Here we compare 17 point defects in crystals that contain tin. For each, the table gives the outward shift of the neighbours and defect formation energy. These were calculated with PET-OMat-S, using UPET 0.3.1.

```
crystal,crystal structure,defect,mean outward shift of neighbours (Å),defect formation energy (eV)
Si5Ge5SnC,Pm,"C-on-Ge antisite (site 1 of 5), cell of 24 atoms",-0.29,2.05
ZnSnN2,R3m,"N vacancy (next to 1 Sn and 3 Zn), cell of 27 atoms",0.20,-0.30
SiSnC2,P3m1,"Sn vacancy (site 3 of 3), cell of 35 atoms",-0.02,5.26
AuPd3Sn2,P-3m1,"Au vacancy, cell of 35 atoms",-0.03,0.45
Mg4SiSnO8,F-43m,"Si-on-Mg antisite, cell of 28 atoms",0.01,3.74
Sn4Se3S5,R3m,"S-on-Se antisite, cell of 24 atoms",-0.01,-0.04
Ge7Sn3,R3m,"Ge vacancy (site 2 of 7), cell of 29 atoms",-0.30,2.16
SnSe2,Fd-3m,"Se vacancy, cell of 23 atoms",0.14,0.52
Si7GeSn4,Pm,"Sn vacancy (site 3 of 4), cell of 23 atoms",-0.15,2.51
Si4GeSnC4,P3m1,"C-on-Si antisite (site 2 of 4), cell of 30 atoms",-0.26,4.25
Mg2SiSnN4,I-4,"Mg-on-Si antisite, cell of 40 atoms",0.27,5.41
SnPb2Se3,P-3m1,"Pb vacancy, cell of 23 atoms",0.18,1.35
Si3Ge6SnPb2,P31m,"Pb-on-Si antisite (next to 3 Ge and 1 Pb), cell of 36 atoms",0.23,0.08
Si2Ge3SnN8,R3m,"N vacancy (next to 3 Ge and 1 Sn), cell of 27 atoms",-0.05,0.94
SiGe2Sn3N8,Pm,"Ge vacancy (site 2 of 2), cell of 27 atoms",0.17,7.99
Si4Ge3Sn2C3,P3m1,"C vacancy (site 2 of 3), cell of 35 atoms",-0.60,0.24
Zr3Sn,Fm-3m,"Zr-on-Sn antisite, cell of 32 atoms",0.01,0.23
```

The outward shift of the neighbours is largest for the Mg-on-Si antisite in Mg2SiSnN4 (0.27 Å). It is smallest for the C vacancy in Si4Ge3Sn2C3 (-0.60 Å). Compare the outward shift of the neighbours with the defect formation energy. No clear pattern connects the two in this table. Among the crystals that contain carbon, 4 in all, the mean outward shift of the neighbours is -0.29 Å. Among the remaining ones it is 0.05 Å. The defects are neutral. Their energies are for atoms exchanged with the pure elements.